A table of formation energy and mean nearest-neighbour distance for crystals that contain niobium

Below are calculated values of the formation energy and mean nearest-neighbour distance for 21 crystals that contain niobium, obtained with PBE+D3(BJ) in VASP 6.6.1.

```
crystal	structure	formation energy (eV/atom)	mean nearest-neighbour distance (Å)
NbGaP2I2	P2/m	-0.171	2.5628
NbWTe4	Pmn2_1	-0.263	2.7576
NbReTe2S2	Pm	-0.497	2.5239
NbPBr	P3m1	-0.516	2.5431
NbPt3Se2S6	P2/m	-0.527	2.4290
ScNbP2I2	P2/m	-0.583	2.5906
Nb3WTe4S4	R3m	-0.704	2.5376
NbPtMo2S8	P-6m2	-0.728	2.4248
NbMoSe4	P-6m2	-0.754	2.5607
NbWSe3S	P3m1	-0.769	2.5223
NbW3Se4S4	P-6m2	-0.791	2.4865
Nb2W2Te2SeS5	Pm	-0.791	2.4928
Nb2W2Se5S3	P3m1	-0.812	2.5010
NbWSe2S2	Cm	-0.874	2.4586
Ta2NbReS8	P3m1	-0.979	2.4441
NbMoS4	Pm	-1.083	2.4153
Nb3MoS8	R3m	-1.122	2.4316
Nb2PbSb2O9	I4/mmm	-1.970	2.0940
NbWO4	Cm	-2.087	2.0395
Nb2O5	Pbam	-2.600	1.8526
Nb2O5	P2_1/m	-2.634	1.8441
```

Across the table, the formation energy ranges from -2.634 eV/atom for Nb2O5 (P2_1/m) to -0.171 eV/atom for NbGaP2I2. The mean nearest-neighbour distance tends to follow the formation energy, being larger for most crystals whose formation energy is higher. A counterexample is NbPt3Se2S6, whose formation energy (-0.527 eV/atom) is higher than that of Nb2W2Se5S3 (-0.812 eV/atom) but whose mean nearest-neighbour distance (2.4290 Å) is smaller than the value for Nb2W2Se5S3 (2.5010 Å). Averaged over the 4 crystals that contain oxygen, the formation energy is -2.323 eV/atom, whereas the remaining crystals average -0.704 eV/atom.